**Crystals of space group Pnnm: linear thermal expansion coefficient at 300 K, lattice parameter b and bulk modulus**

The table lists the linear thermal expansion coefficient at 300 K, lattice parameter b and bulk modulus of 10 crystals of space group Pnnm, calculated with PBEsol in Quantum ESPRESSO 7.5.

| crystal | linear thermal expansion at 300 K (×10⁻⁶/K) | b (Å) | bulk modulus (GPa) |
|---|---|---|---|
| CaCl2 | 22.95 | 6.3824 | 22.0 |
| CdCl2 | 21.69 | 6.3234 | 33.5 |
| OsAs2 | 5.71 | 6.1973 | 184.6 |
| FeTe2 | 9.04 | 6.1882 | 112.0 |
| RuAs2 | 6.27 | 6.1764 | 169.6 |
| OsP2 | 4.36 | 5.8877 | 228.2 |
| RuP2 | 4.76 | 5.8670 | 208.4 |
| CuS2 | 13.17 | 5.7422 | 95.2 |
| OsS2 | 5.77 | 5.6175 | 192.0 |
| FeS2 | 7.07 | 5.3328 | 173.9 |

For most crystals in the table, a larger linear thermal expansion coefficient at 300 K corresponds to a lower bulk modulus. The trend is broken by OsS2 and OsAs2. With 5.77 ×10⁻⁶/K, OsS2 has a larger linear thermal expansion coefficient at 300 K than OsAs2 with 5.71 ×10⁻⁶/K, but the bulk modulus of OsS2 (192.0 GPa) is higher than that of OsAs2 (184.6 GPa).

Of the crystals in the table, 3 contain osmium. Their mean bulk modulus is 201.6 GPa, while that of the others is 116.4 GPa. OsP2 has the highest bulk modulus (228.2 GPa) and CaCl2 the lowest (22.0 GPa).